For 10 oxygen vacancies in crystals that contain oxygen, the table reports the defect formation energy and maximum gap near the Fermi level. These are calculated values: VASP was used with r2SCAN throughout.

| crystal | crystal structure | defect | defect formation energy (eV) | max. gap near the Fermi level (eV) |
|---|---|---|---|---|
| MgZnO2 | P3m1 | O vacancy (site 1 of 6), cell of 47 atoms | 7.4 | 1.19 |
| TaAlO4 | Pbcn | O vacancy (next to 2 Al and 1 Ta), cell of 47 atoms | 7.3 | 2.54 |
| ScAl3O6 | Cm | O vacancy (next to 2 Al and 1 Sc), cell of 29 atoms | 6.8 | 2.21 |
| TiO2 | Pbcn | O vacancy, cell of 23 atoms | 5.9 | 2.54 |
| Mg5Zn2O7 | C2/m | O vacancy (next to 3 Mg and 3 Zn), cell of 55 atoms | 5.8 | 2.86 |
| BaTiO3 | Pm | O vacancy (next to 1 Ti), cell of 29 atoms | 5.7 | 2.16 |
| K2MoO4 | spinel | O vacancy, cell of 27 atoms | 5.3 | 2.80 |
| ZrSn3O8 | Immm | O vacancy (site 1 of 3), cell of 23 atoms | 4.9 | 0.80 |
| Ga3InO6 | Cm | O vacancy (site 1 of 6), cell of 29 atoms | 4.6 | 2.38 |
| ZrHfSn2O8 | Pm | O vacancy (next to 2 Sn and 1 Zr), cell of 23 atoms | 4.2 | 1.76 |

- Of all crystals in the table, the O vacancy in Mg5Zn2O7 has the largest maximum gap near the Fermi level (2.86 eV) and the O vacancy in ZrSn3O8 the smallest (0.80 eV).
- Comparing the defect formation energy with the maximum gap near the Fermi level across the table, no clear pattern appears.
- The O vacancy in MgZnO2 and the O vacancy in TaAlO4 are a useful pair to compare. Their defect formation energy is nearly equal, 7.4 eV and 7.3 eV, while the maximum gap near the Fermi level differs clearly, 1.19 eV and 2.54 eV.

For all defects, the charge is zero and the energy is based on exchanging atoms with the pure elements.